## Calculated minimum direct gaps for a set of crystals that contain nitrogen

For 12 crystals that contain nitrogen, the minimum direct gaps given below were computed with PySCF at the WC level. Structural relaxation preceded the present calculations and was carried out with PBE. The mean atomic mass listed in the table is derived from the composition rather than from the calculations.

```
crystal            mean atomic mass (u)  minimum direct gap (eV)
GaAlN2 (P-4m2)                       31                     2.59
ScAl3N4 (Pm-3m)                      23                     2.02
AlN (zinc blende)                    20                     4.04
ScAl2InN4 (Pm)                       34                     2.23
YScAl2N4 (Pm)                        30                     2.60
AlBN2 (P3m1)                         16                     4.69
Al6GaBN8 (P-42m)                     22                     3.18
GaN (wurtzite)                       42                     1.57
AlN (wurtzite)                       20                     4.21
BN (zinc blende)                     12                     8.74
ScAl2GaN4 (Pm)                       28                     3.21
Ga3AlN4 (P-43m)                      37                     2.06
```

Crystals with a larger minimum direct gap tend to have a lower mean atomic mass. A counterexample is given by GaAlN2 and ScAl3N4. With a minimum direct gap of 2.59 eV, GaAlN2 exceeds ScAl3N4 (2.02 eV) in this respect, but its mean atomic mass, 31 u, is higher than the 23 u found for ScAl3N4. The largest minimum direct gap in the table, 8.74 eV, belongs to BN, and the smallest, 1.57 eV, to GaN. Averaged over the 3 crystals that contain boron, the minimum direct gap is 5.54 eV. The other crystals average 2.73 eV.